## Table of mean nearest-neighbour distance and density for crystals that contain indium

The calculations used r2SCAN as implemented in the unnamed code. They were carried out for 14 crystals that contain indium. The table gives the resulting mean nearest-neighbour distance and density. Unlike the other columns, the mean atomic mass is fixed by the formula.

| crystal | structure | mean nearest-neighbour distance (Å) | density (g/cm³) | mean atomic mass (u) |
|---|---|---|---|---|
| In5Au6Bi | R32 | 2.80 | 11.9 | 164 |
| In3Au2Sn | R-3m | 2.85 | 9.9 | 143 |
| AlIn5Sb4AsN | Pm | 2.51 | 5.6 | 98 |
| InNi | CsCl type | 2.70 | 9.5 | 87 |
| In3P2N | P3m1 | 2.36 | 5.2 | 70 |
| GaIn3P4 | P-43m | 2.45 | 4.6 | 67 |
| Ga3InAs2P2 | Fmm2 | 2.42 | 4.9 | 67 |
| GaInP2 | P4/mmm | 2.66 | 5.4 | 62 |
| Ti12In2SiSn | P-6m2 | 2.85 | 5.7 | 59 |
| InCuO2 | P6_3/mmc | 1.92 | 6.4 | 53 |
| Al3GaInP5 | R3m | 2.38 | 3.2 | 42 |
| ZnIn2SiO6 | P4/mmm | 1.94 | 6.8 | 42 |
| YScAl2In2N6 | Pm | 2.18 | 6.1 | 42 |
| Sc4AlGa2InN8 | P2/m | 2.12 | 5.5 | 36 |

Crystals with a larger mean nearest-neighbour distance mostly have a higher mean atomic mass as well. Ti12In2SiSn and AlIn5Sb4AsN go against this tendency. Ti12In2SiSn has the larger mean nearest-neighbour distance, 2.85 Å against 2.51 Å. Yet its mean atomic mass is lower, 59 u against 98 u.